## Calculated volume per atom, band gap and effective electron mass of crystals of space group P-3m1

Below are the volume per atom, band gap and effective electron mass of 7 crystals of space group P-3m1. They were calculated, not measured. The method was PBE, and the program was GPAW. Band gaps calculated with PBE are usually smaller than measured ones. Known property of PBE: slightly too large volumes. Consequence: slightly too low densities.

| crystal | volume per atom (Å³) | band gap (eV) | electron mass (mₑ) |
|---|---|---|---|
| Ba3V2CdO9 | 13.8 | 1.36 | 1.609 |
| Ba3Nb2CdO9 | 14.9 | 3.02 | 1.083 |
| Ba3Ta2CdO9 | 15.0 | 3.51 | 0.971 |
| Ba2NaLiPd2H6 | 15.6 | 1.29 | 0.458 |
| Li3Bi2PS6 | 20.0 | 0.49 | 0.248 |
| HgSnPb4S6 | 25.7 | 0.39 | 0.170 |
| CsCu3S2 | 28.8 | 1.77 | 0.482 |

Sorted by effective electron mass, the table starts with HgSnPb4S6 at 0.170 mₑ. It ends with Ba3V2CdO9 at 1.609 mₑ. In most pairs of crystals, the one with the larger volume per atom has the smaller effective electron mass. An exception appears with CsCu3S2 and Li3Bi2PS6. With 28.8 Å³, CsCu3S2 has the larger volume per atom, while Li3Bi2PS6 has 20.0 Å³. The effective electron mass of CsCu3S2, 0.482 mₑ, is larger than the 0.248 mₑ of Li3Bi2PS6.